Calculated work function and density of states near the Fermi level, films with (100) faces

The table below lists the work function and density of states near the Fermi level of 8 films with (100) faces, all calculated with r2SCAN in GPAW. The crystal structures had been relaxed with PBEsol before these calculations.

| crystal | crystal structure | film | work function (eV) | DOS within 0.2 eV of the Fermi level (states/eV per atom) |
|---|---|---|---|---|
| Zr3Ga2(100) | P4/mbm | 10.9 Å | 3.74 | 1.172 |
| Ca3Au(100) | Pnma | 7.8 Å | 2.53 | 0.687 |
| VReSi2Sn2(100) | – | 8 Å, Sn at the surface | 4.85 | 0.603 |
| MoGe2(100) | Pnma | 6.3 Å | 4.84 | 0.589 |
| ZrTiSi2(100) | – | 7 Å, Ti at the surface | 3.73 | 0.534 |
| HfTiSi2(100) | – | 7 Å, Hf at the surface | 3.61 | 0.451 |
| SrPtGe3(100) | I4mm | 6.7 Å | 3.96 | 0.428 |
| TiSiGe(100) | C2/m | 20.6 Å | 4.19 | 0.300 |

Comparing the density of states near the Fermi level with the work function gave no clear pattern for this set. The 3 crystals that contain germanium had a mean work function of 4.33 eV. The others had a mean of 3.69 eV. At the top of the range for work function stood VReSi2Sn2(100) with 4.85 eV, and at the bottom stood Ca3Au(100) with 2.53 eV.